# Computed maximum shift of a host atom, defect formation energy and maximum gap near the Fermi level for point defects in crystals that contain gallium

We calculated the maximum shift of a host atom, defect formation energy and maximum gap near the Fermi level of 10 point defects in crystals that contain gallium with PBE in GPAW, and the results are listed below.

```
crystal     crystal structure                                      defect  max. shift of a host atom (Å)  defect formation energy (eV)  max. gap near the Fermi level (eV)
ScGaS3                      –  Sc-on-Ga antisite, sheet, cell of 35 atoms                          0.168                         -2.25                               1.228
AlGa5As6                   Cm            F interstitial, cell of 37 atoms                          0.416                         -2.09                               0.382
Ga2S3                      Cc           Li interstitial, cell of 31 atoms                          0.191                         -0.80                               1.495
GaInCu2S4                 I-4         Ga-on-In antisite, cell of 32 atoms                          0.138                         -0.27                               0.288
Ga3BAs4                 P-43m          As-on-B antisite, cell of 32 atoms                          0.432                          0.41                               0.641
LiGaS2                    R3m           Ga interstitial, cell of 29 atoms                          0.572                          1.28                               1.413
GaS                         –          S vacancy, sheet, cell of 35 atoms                          0.266                          1.43                               1.029
Ga2TeS2                I4_1md                 S vacancy, cell of 29 atoms                          1.023                          2.10                               1.430
Ga2Cu2Se3S                 C2                 S vacancy, cell of 31 atoms                          0.755                          2.50                               0.440
AlGa4As5                   Cm  As vacancy (site 5 of 5), cell of 29 atoms                          0.508                          3.33                               0.453
```

The maximum shift of a host atom ranges from 0.138 Å for the Ga-on-In antisite in GaInCu2S4 up to 1.023 Å for the S vacancy in Ga2TeS2. A larger maximum shift of a host atom mostly goes with a higher defect formation energy here, although the trend is not strict. Not every crystal fits, though. The F interstitial in AlGa5As6 has a larger maximum shift of a host atom than the Ga-on-In antisite in GaInCu2S4 (0.416 Å against 0.138 Å), yet a lower defect formation energy (-2.09 eV against -0.27 eV). The As-on-B antisite in Ga3BAs4 and the S vacancy in GaS also go against the trend: the As-on-B antisite in Ga3BAs4 has the larger maximum shift of a host atom (0.432 Å against 0.266 Å), yet its defect formation energy of 0.41 eV is lower than the 1.43 eV of the S vacancy in GaS.